What follows is a table of 7 crystals of space group I4/m that contain nitrogen. For each, the maximum zone-centre phonon frequency without LO shift and lattice parameter a come from calculations with PBEsol, carried out in the unnamed plane-wave code.

| crystal | max. phonon at Γ, no LO shift (cm⁻¹) | a (Å) |
|---|---|---|
| YSc4N5 | 567.39 | 7.19 |
| Sc4InN5 | 549.11 | 7.13 |
| Nb5CN4 | 675.70 | 6.98 |
| ZrTi4N5 | 637.18 | 6.77 |
| Y4HfN5 | 504.92 | 7.54 |
| Sc4AlN5 | 592.96 | 6.94 |
| LuSc4N5 | 565.90 | 7.14 |

The largest lattice parameter a belongs to Y4HfN5 (7.54 Å), while ZrTi4N5 has the smallest (6.77 Å). There is a general tendency in the table for a larger lattice parameter a to go along with a lower maximum zone-centre phonon frequency without LO shift. One exception is YSc4N5. Its lattice parameter a of 7.19 Å is larger than the 7.13 Å of Sc4InN5, but its maximum zone-centre phonon frequency without LO shift, at 567.39 cm⁻¹, is higher than that of Sc4InN5, at 549.11 cm⁻¹.